## Summary of Debye temperature and Young's modulus for crystals that contain silver

Listed are 9 crystals that contain silver with their Debye temperature and Young's modulus, as calculated by MACE-MPA-0 in MACE 0.3.16.

<table>
<tr><th>crystal</th><th>structure</th><th>elastic Debye temperature (K)</th><th>Young's modulus (GPa)</th></tr>
<tr><td>AlAgRhRu</td><td>F-43m</td><td>315.27</td><td>137.5</td></tr>
<tr><td>In2Ni3Ag</td><td>P-6m2</td><td>286.59</td><td>106.5</td></tr>
<tr><td>AgMo</td><td>P2_1/m</td><td>284.84</td><td>128.6</td></tr>
<tr><td>AgPd</td><td>P4/mmm</td><td>243.77</td><td>99.4</td></tr>
<tr><td>AlGaAg2Se4</td><td>I-4</td><td>201.40</td><td>43.3</td></tr>
<tr><td>GaCd2AgSe2S2</td><td>Fmm2</td><td>198.75</td><td>41.7</td></tr>
<tr><td>AlAg6As</td><td>Pmm2</td><td>191.79</td><td>53.8</td></tr>
<tr><td>NbAg3Te3Se</td><td>Ima2</td><td>142.75</td><td>26.9</td></tr>
<tr><td>AgBi2</td><td>Cmcm</td><td>106.43</td><td>26.3</td></tr>
</table>

Crystals with a higher Debye temperature tend to have a higher Young's modulus as well, though not without exceptions. An exception is seen for In2Ni3Ag and AgMo: In2Ni3Ag has the higher Debye temperature of the two (286.59 K against 284.84 K), yet its Young's modulus is lower (106.5 GPa against 128.6 GPa). For AlAgRhRu, a Debye temperature of 315.27 K is obtained, the highest in the table. The lowest, 106.43 K, is obtained for AgBi2.